Calculations with GFN1-xTB in tblite 0.8.0 yielded the distance to the site's neighbours and change in volume per atom of 17 point defects in crystals that contain titanium, which are listed below.

```
crystal   crystal structure                                             defect  mean distance to neighbours (Å)  change in volume (%)
Ti2O              CdI2 type                                            12.5% W                            2.229                -4.662
TiMoS4                P-6m2                         Sb-doped, cell of 24 atoms                            2.805                -2.510
Ti4GeC3               P-43m                         Sb-doped, cell of 32 atoms                            2.611                -1.026
Ti                      hcp                                           2.08% Ga                            2.965                -0.886
Ti6C5N                 C2/m                          O-doped, cell of 36 atoms                            2.182                 0.096
Ti7C3N4                 R3m                                           4.76% Zr                            2.212                 0.169
TiO                   P-62m                         Zr-doped, cell of 36 atoms                            2.129                 0.210
ScTi3N4                Cmmm                                            12.5% C                            2.115                 1.084
Ti2CN                  R-3m                                           6.25% Pb                            2.260                 1.175
Ti3N2                  R-3c                                              25% C                            2.118                 1.506
TiC               rock salt                         Si-doped, cell of 54 atoms                            2.410                 2.155
Ti4C3                  C2/m  6.25% Pb, +3% biaxial strain in the (10-10) plane                            2.309                 2.418
Ti2N               I4_1/amd                          S-doped, cell of 30 atoms                            2.341                 3.815
Ti5WC6                 C2/m                         Cl-doped, cell of 36 atoms                            2.362                 3.841
Ti8C5                  R-3m                         Ge-doped, cell of 26 atoms                            2.457                 4.396
Ti3VC2N2                R3m                                              25% S                            2.380                 6.094
Ti3CN2                P-3m1                         Se-doped, cell of 24 atoms                            2.376                 7.234
```

The change in volume per atom and the distance to the site's neighbours appear to be unrelated in this table. The change in volume per atom is largest for Se-doped Ti3CN2 (7.234 %) and smallest for Ti2O with 12.5% W (-4.662 %).